The calculations used PBEsol (shifted to the HSE06 gap) as implemented in VASP. They were carried out for 8 crystals of three elements. The table gives the resulting extinction coefficient at 193 nm and refractive index at 193 nm. The mean atomic mass was taken from the formula. The calculations do not affect it.

| crystal | structure | extinction coefficient at 193 nm | mean atomic mass (u) | refractive index at 193 nm |
|---|---|---|---|---|
| LaLuO3 | Pnma | 0.0 | 72.38 | 2.615 |
| LuYO3 | Pnma | 0.0 | 62.37 | 2.603 |
| CuInS2 | I-42d | 1.8 | 60.62 | 2.593 |
| ZrW2O8 | C2/m | 1.2 | 53.35 | 2.338 |
| LaGaO3 | cubic perovskite | 0.8 | 51.33 | 2.982 |
| ZrMo2O8 | C2/m | 1.1 | 37.37 | 1.926 |
| KHS | Pmc2_1 | 0.3 | 24.06 | 2.049 |
| NaHS | Pmc2_1 | 0.3 | 18.69 | 2.306 |

Crystals with a higher refractive index at 193 nm mostly have a higher mean atomic mass as well. Compare LaGaO3 with LuYO3. LaGaO3 has the higher refractive index at 193 nm of the two, 2.982 against 2.603. Its mean atomic mass is still lower, 51.33 u against 62.37 u. This pair is an exception. The highest refractive index at 193 nm in the table belongs to LaGaO3, with 2.982. The lowest belongs to ZrMo2O8, with 1.926.